For 10 crystals of space group R-3m that contain oxygen, net spin moment per atom, band gap on the k-point mesh and volume per atom were calculated with PBE+U in VASP, and the table gives the results. Zero stands for any gap under 0.1 eV.

| crystal | net moment per atom (μB) | gap on the k-point mesh (eV) | volume per atom (Å³) |
|---|---|---|---|
| Cr2Co3BiO8 | 0.3 | 0.0 | 11.94 |
| Li3MgNi4O8 | 0.3 | 0.0 | 8.92 |
| Li4Co3WO8 | 0.6 | 2.0 | 9.65 |
| BaCr3NiO8 | 0.6 | 0.6 | 14.74 |
| Ni5CuO8 | 0.1 | 0.0 | 10.11 |
| Co2Sn3O8 | 0.0 | 0.0 | 13.29 |
| Ni5BiO8 | 0.1 | 0.0 | 11.43 |
| Co4NiO5 | 0.0 | 2.3 | 9.70 |
| ZrMn6O8 | 0.0 | 2.2 | 12.31 |
| RbMn2O3 | 1.3 | 0.2 | 18.31 |

In these data, band gap on the k-point mesh does not follow net spin moment per atom in any clear way.